Below are minimum direct gap and mean nearest-neighbour distance of 11 films with (100) faces. All values come from PBEsol calculations in VASP 6.6.1.

```
crystal         crystal structure    film  minimum direct gap (eV)  mean nearest-neighbour distance (Å)
Cs5Sr2Sb3(100)             I4/mmm   5.9 Å                      0.5                                3.557
YAgTe2(100)               P-42_1m  13.8 Å                      0.8                                2.821
In2SeS(100)                Pmn2_1   8.1 Å                      1.2                                2.596
GaIn2As3(100)               I-4m2   6.3 Å                      0.7                                2.552
Cd3TeSeS(100)                Imm2   4.4 Å                      1.6                                2.543
Ga3SbAs2(100)                Imm2   4.1 Å                      1.5                                2.440
InAlN2(100)                Pna2_1  11.4 Å                      1.2                                1.910
HfTiO4(100)                 I-4m2   3.9 Å                      4.0                                1.890
TiO2(100)                P4_2/mnm   4.6 Å                      3.3                                1.816
MgSiO3(100)                  C2/m  20.7 Å                      3.3                                1.776
NaNO2(100)                   Imm2   5.3 Å                      2.3                                1.552
```

The minimum direct gap and the mean nearest-neighbour distance largely run against each other: a larger minimum direct gap usually comes with a smaller mean nearest-neighbour distance. HfTiO4(100) departs from this. Its minimum direct gap is larger than that of NaNO2(100) (4.0 eV against 2.3 eV), yet its mean nearest-neighbour distance is larger (1.890 Å against 1.552 Å). A further deviation concerns Cd3TeSeS(100) and InAlN2(100). Although Cd3TeSeS(100) has the larger minimum direct gap (1.6 eV, compared with 1.2 eV for InAlN2(100)), its mean nearest-neighbour distance is larger, at 2.543 Å compared with 1.910 Å for InAlN2(100). Cs5Sr2Sb3(100) has the largest mean nearest-neighbour distance in the table, 3.557 Å. The smallest mean nearest-neighbour distance, 1.552 Å, belongs to NaNO2(100).